# Crystals that contain lead with their calculated net spin moment per atom and Fermi velocity

For each of 11 crystals that contain lead, the table shows the net spin moment per atom and Fermi velocity. These figures were computed with PBEsol, using VASP.

| crystal | net moment per atom (μB) | mean Fermi velocity (×10⁵ m/s) |
|---|---|---|
| Fe2RuPb (Heusler) | 1.42 | 2.811 |
| MnCoPb (half-Heusler) | 1.14 | 2.731 |
| FeNiAgPb (P4mm) | 0.77 | 2.735 |
| VMnPbAs (P3m1) | 0.74 | 1.841 |
| CrPbTeS (R3m) | 0.70 | 4.968 |
| CdFeIrPb (P4mm) | 0.64 | 2.347 |
| CoCuRePb (F-43m) | 0.61 | 2.470 |
| CoPb (CsCl type) | 0.48 | 3.855 |
| VSnPbC (P3m1) | 0.40 | 2.502 |
| TiSnPbC (Pmm2) | 0.40 | 2.965 |
| TiPbN2 (P-6m2) | 0.25 | 3.053 |

The net spin moment per atom does not follow the Fermi velocity in any consistent way here. CrPbTeS has the highest Fermi velocity in the table, 4.968 ×10⁵ m/s. The lowest Fermi velocity belongs to VMnPbAs, at 1.841 ×10⁵ m/s.